**Minimum direct gap and effective hole mass for a set of crystals that contain arsenic**

The table lists the minimum direct gap and effective hole mass of 12 crystals that contain arsenic, calculated with LDA in VASP 6.6.1.

```json
[
  {"crystal": "Ga3In2As3P2", "structure": "R3m", "minimum direct gap (eV)": 0.41, "hole mass (mₑ)": 0.08},
  {"crystal": "GaAs", "structure": "wurtzite", "minimum direct gap (eV)": 0.52, "hole mass (mₑ)": 0.09},
  {"crystal": "Al3Ga4As7", "structure": "Cm", "minimum direct gap (eV)": 1.05, "hole mass (mₑ)": 0.15},
  {"crystal": "Ga2AsP", "structure": "Pmn2_1", "minimum direct gap (eV)": 1.13, "hole mass (mₑ)": 0.15},
  {"crystal": "Ga4AsP3", "structure": "Amm2", "minimum direct gap (eV)": 1.26, "hole mass (mₑ)": 0.18},
  {"crystal": "Al2Ga3As2P3", "structure": "R3m", "minimum direct gap (eV)": 1.23, "hole mass (mₑ)": 0.22},
  {"crystal": "Al4Sb2AsP", "structure": "Ama2", "minimum direct gap (eV)": 0.82, "hole mass (mₑ)": 0.23},
  {"crystal": "BAs", "structure": "wurtzite", "minimum direct gap (eV)": 2.28, "hole mass (mₑ)": 0.30},
  {"crystal": "Ba2TaAsO6", "structure": "Fm-3m", "minimum direct gap (eV)": 2.11, "hole mass (mₑ)": 0.32},
  {"crystal": "Sb3AsSe3", "structure": "R3m", "minimum direct gap (eV)": 1.11, "hole mass (mₑ)": 0.70},
  {"crystal": "LiAsI4", "structure": "C2/m", "minimum direct gap (eV)": 1.43, "hole mass (mₑ)": 0.78},
  {"crystal": "WAs2O7", "structure": "P2_1/c", "minimum direct gap (eV)": 2.70, "hole mass (mₑ)": 2.01}
]
```

- The largest minimum direct gap belongs to WAs2O7 (2.70 eV), the smallest to Ga3In2As3P2 (0.41 eV).
- Broadly, minimum direct gap and effective hole mass rise together, so a larger minimum direct gap usually means a larger effective hole mass.
- Compare Ga2AsP and Al4Sb2AsP: the minimum direct gap is 1.13 eV against 0.82 eV, so larger for Ga2AsP, but the effective hole mass of Ga2AsP, 0.15 mₑ, is smaller than the 0.23 mₑ of Al4Sb2AsP.
- Ga4AsP3 and Sb3AsSe3 form one more exception, as Ga4AsP3 has the larger minimum direct gap of the two (1.26 eV and 1.11 eV) but a smaller effective hole mass (0.18 mₑ and 0.70 mₑ).